For 10 crystals that contain phosphorus, we calculated mean nearest-neighbour distances with HSE06 as implemented in VASP, and the results are collected below. The mean atomic mass in the table is not a calculated result: it follows directly from the chemical formula.

| crystal | mean nearest-neighbour distance (Å) | mean atomic mass (u) |
|---|---|---|
| CdPbP2 (I-42d) | 2.588 | 95.39 |
| Ba2Ca2BiPS (I4mm) | 2.969 | 89.55 |
| Ga3CuAsPTe2 (I2_12_12_1) | 2.470 | 79.23 |
| GaInAsP (Pmm2) | 2.458 | 72.61 |
| ZnIn2SnP4 (I-42m) | 2.461 | 67.20 |
| Na3PSe4 (I-43m) | 2.505 | 51.98 |
| Al8Ga2SbAs5P4 (C2) | 2.420 | 48.78 |
| Be2SiGeAs2P2 (P1) | 2.217 | 41.32 |
| Ga2BP3 (Imm2) | 2.109 | 40.53 |
| PNO (Cc) | 1.563 | 20.33 |

As a rule, crystals with a larger mean nearest-neighbour distance here also have a higher mean atomic mass, though not every pair follows it. The tendency does not hold for Na3PSe4 and GaInAsP. The mean nearest-neighbour distance is 2.505 Å for Na3PSe4 and 2.458 Å for GaInAsP, while the mean atomic mass is 51.98 u and 72.61 u respectively, so the mean atomic mass of Na3PSe4 is lower. For the mean nearest-neighbour distance, the extremes are Ba2Ca2BiPS (2.969 Å) and PNO (1.563 Å).